Table below has 14 point defects in crystals that contain iron. Columns: maximum atomic spin moment and change in volume per atom. All values calculated with PBEsol in Quantum ESPRESSO 7.5.

| crystal | crystal structure | defect | max. spin moment of an atom (μB) | change in volume (%) |
|---|---|---|---|---|
| LiFeAs | P4/nmm | 25% Ga | 0.034 | -0.5 |
| FeGe | P6/mmm | 16.7% Si | 1.380 | -1.3 |
| MnFe2 | CdI2 type | 11.1% Al | 1.419 | 1.7 |
| Fe2B | I4/mcm | 25% Mn | 1.755 | -0.3 |
| HfFe2 | cubic Laves | 25% Zr | 1.816 | 0.4 |
| FeCo | R-3m | Cu-doped, cell of 32 atoms | 2.454 | -0.2 |
| Fe7Co | Im-3m | 14.3% Zn | 2.516 | 3.0 |
| Fe23B6 | Fm-3m | O-doped, cell of 29 atoms | 2.554 | 1.1 |
| Fe3Pt | Cu3Au type | Cu-doped, cell of 32 atoms | 2.651 | -1.0 |
| Fe3Co3Si2 | R3m | 25% As | 2.743 | 1.8 |
| BaYFeCuO5 | P4mm | 10% N | 3.021 | -1.4 |
| Sr2FeClO3 | P4/nmm | 16.7% N | 3.041 | -0.4 |
| Ba2NbFeO6 | P4/mmm | 12.5% La | 3.251 | -0.4 |
| Rb2KFeF6 | Fm-3m | Ba-doped, cell of 40 atoms | 3.797 | 2.4 |

The change in volume per atom of Fe7Co with 14.3% Zn is the largest here, 3.0 %. That of BaYFeCuO5 with 10% N is the smallest, -1.4 %. In this table, maximum atomic spin moment does not track change in volume per atom in any visible way. The 3 crystals that contain cobalt average 1.5 % in change in volume per atom. The others average 0.0 %.